Birefringence, elastic constant C12 and elastic constant C13 of crystals that contain nitrogen

The table listed the birefringence, elastic constant C12 and elastic constant C13 of 15 crystals that contain nitrogen, calculated with PBE in the unnamed plane-wave code.

| crystal | birefringence, extraordinary less ordinary index | C12 (GPa) | C13 (GPa) |
|---|---|---|---|
| Mg2SiSnN4 (I-4) | 0.09 | 94.8 | 121.38 |
| ScGa2N3 (P6_3mc) | -0.02 | 103.4 | 96.18 |
| ScInN2 (R-3m) | -0.07 | 103.7 | 88.18 |
| Sc3Al2GaN6 (R3) | -0.01 | 111.7 | 115.15 |
| Al5GaN6 (P31m) | 0.05 | 124.4 | 93.47 |
| AlN (wurtzite) | 0.05 | 127.3 | 97.30 |
| BN (wurtzite) | 0.04 | 128.8 | 57.92 |
| SiGe5N8 (I-4) | 0.00 | 151.3 | 150.80 |
| Hf3Si3N8 (P-6) | 0.07 | 151.3 | 94.56 |
| Y2Sc3GaN6 (R3) | 0.15 | 152.2 | 97.90 |
| Si3Ge3N8 (P-6) | 0.02 | 158.0 | 92.36 |
| Sc2AlN3 (R3) | 0.12 | 158.7 | 121.56 |
| Ti3Si3N8 (P-6) | 0.03 | 160.2 | 109.68 |
| AlBN2 (P3m1) | 0.00 | 167.8 | 92.23 |
| Si3N4 (P6_3/m) | 0.02 | 180.9 | 105.14 |

The birefringence of a crystal here gave no useful indication of its elastic constant C13. The highest birefringence was calculated for Y2Sc3GaN6, at 0.15, and the lowest birefringence for ScInN2, at -0.07.